For 6 point defects in crystals that contain phosphorus, the change in volume per atom, maximum gap near the Fermi level and distance to the site's neighbours were calculated with GAM in VASP, and the results are collected in the following table.

| crystal | crystal structure | defect | change in volume (%) | max. gap near the Fermi level (eV) | mean distance to neighbours (Å) |
|---|---|---|---|---|---|
| CdSnP2 | I-42d | Ge-doped, cell of 40 atoms | −1.21 | 0.770 | 2.368 |
| ZnSnP2 | I-42d | Ti-doped, cell of 40 atoms | −0.82 | 1.020 | 2.401 |
| ZnCdSi2P4 | I-4 | Hg-doped, cell of 40 atoms | −0.02 | 1.917 | 2.555 |
| Al4In4AsP7 | P2 | S-doped, cell of 32 atoms | 0.79 | 1.586 | 2.576 |
| BP | wurtzite | Cl-doped, cell of 72 atoms | 1.13 | 0.393 | 2.260 |
| ZnP2 | Pna2_1 | Sb-doped, cell of 24 atoms | 3.33 | 1.391 | 2.536 |

The values of the distance to the site's neighbours are scattered without apparent order when they are set against the change in volume per atom. Among the crystals listed, Sb-doped ZnP2 has the largest change in volume per atom, at 3.33 %, whereas the smallest change in volume per atom, −1.21 %, belongs to Ge-doped CdSnP2.